Results for crystals that contain iridium: maximum zone-centre phonon frequency without LO shift, density and mean nearest-neighbour distance

We calculated maximum zone-centre phonon frequency without LO shift, density and mean nearest-neighbour distance for 9 crystals that contain iridium with PET-OMat-S in UPET, and the results are collected in the table below.

| crystal | max. phonon at Γ, no LO shift (cm⁻¹) | density (g/cm³) | mean nearest-neighbour distance (Å) |
|---|---|---|---|
| Al12CuIr3 (Pmm2) | 432.9 | 6.400 | 2.51 |
| PdIrSiGe (Pmn2_1) | 378.4 | 10.678 | 2.45 |
| NbAl2Ir (I-4m2) | 343.0 | 9.062 | 2.75 |
| Ir6GeAs (R-3m) | 288.0 | 17.686 | 2.54 |
| Co2NiCu4Ir (P4/mmm) | 262.9 | 10.954 | 2.47 |
| Ni3IrRu4 (Fmm2) | 257.2 | 12.434 | 2.59 |
| TiIrWMo (F-43m) | 237.9 | 13.972 | 2.72 |
| GdScIr4 (F-43m) | 227.0 | 15.228 | 2.80 |
| GaIr (CsCl type) | 167.6 | 15.210 | 2.65 |

- In most cases a higher maximum zone-centre phonon frequency without LO shift goes along with a lower density.
- The trend breaks for Ir6GeAs and TiIrWMo. With 288.0 cm⁻¹ against 237.9 cm⁻¹, the maximum zone-centre phonon frequency without LO shift of Ir6GeAs is higher, while its density of 17.686 g/cm³ is higher than the 13.972 g/cm³ of TiIrWMo.
- Al12CuIr3 comes out on top for maximum zone-centre phonon frequency without LO shift with 432.9 cm⁻¹, while GaIr sits at the bottom with 167.6 cm⁻¹.